### Table of minimum direct gap and elastic constant C13 for crystals that contain antimony

In the table, 10 crystals that contain antimony are given with their minimum direct gap and elastic constant C13, which were obtained from PBEsol calculations in the unnamed code.

```
crystal     structure  minimum direct gap (eV)  C13 (GPa)
AlGaSbP           R3m                     0.41         33
Al2InSbP2        P3m1                     0.51         37
Ba8Sb4H2O      I4/mmm                     0.52         18
Al4GeSb2Se      I-42m                     0.67         42
Al6SbAs5         P3m1                     0.75         36
K2TiSb2S6         P-3                     0.80         16
Ba2AgSbO6        I4/m                     0.98         82
ZnAlSbTe          R3m                     1.10         28
SnSb2O6            R3                     2.00          3
Li2NbSbO6        P4/m                     2.39         55
```

In this table, minimum direct gap and elastic constant C13 do not appear to be related in any clear way. The 4 crystals that contain oxygen have a mean minimum direct gap of 1.47 eV, the others one of 0.71 eV.